Point defects in crystals that contain vanadium and their calculated outward shift of the neighbours and maximum shift of a host atom

We used UPET 0.3.1 with PET-MAD-S 1.6 to calculate the outward shift of the neighbours and maximum shift of a host atom of 11 point defects in crystals that contain vanadium, and the table summarizes what came out.

```
crystal,crystal structure,defect,mean outward shift of neighbours (Å),max. shift of a host atom (Å)
VC,rock salt,"C vacancy, cell of 31 atoms",0.144,0.1
ZrVP,Pnma,"V vacancy, cell of 23 atoms",0.003,0.1
NbVC,P3m1,"V-on-Nb antisite, cell of 27 atoms",-0.019,0.0
V,bcc,"V vacancy, cell of 31 atoms",-0.122,0.1
TiVC2,R-3m,"V vacancy, cell of 27 atoms",0.019,0.1
VAlC2,P3m1,"C vacancy (next to 1 Al and 3 V), cell of 31 atoms",0.022,0.1
VSiC2,P3m1,"Si-on-C antisite (next to 4 V), cell of 32 atoms",0.354,0.9
Hf2V2SiGe,P4mm,"Si-on-Ge antisite, cell of 24 atoms",-0.022,0.0
V3Ge,Pm-3n,"Ge-on-V antisite, cell of 32 atoms",0.028,0.1
ScVB4,Pmmm,"B vacancy (site 1 of 2), cell of 23 atoms",0.044,0.1
V2AlC,P6_3/mmc,"V vacancy, cell of 31 atoms",-0.007,0.1
```

As a rule, though not in every case, the crystals with a larger outward shift of the neighbours are also those with a larger maximum shift of a host atom. The V-on-Nb antisite in NbVC and the V vacancy in V run against this tendency. Although the outward shift of the neighbours of the V-on-Nb antisite in NbVC is larger, -0.019 Å as against -0.122 Å, its maximum shift of a host atom (0.0 Å) is smaller than that of the V vacancy in V (0.1 Å). The Si-on-C antisite in VSiC2 stands out with the largest outward shift of the neighbours, 0.354 Å, whereas the smallest value, -0.122 Å, is found for the V vacancy in V.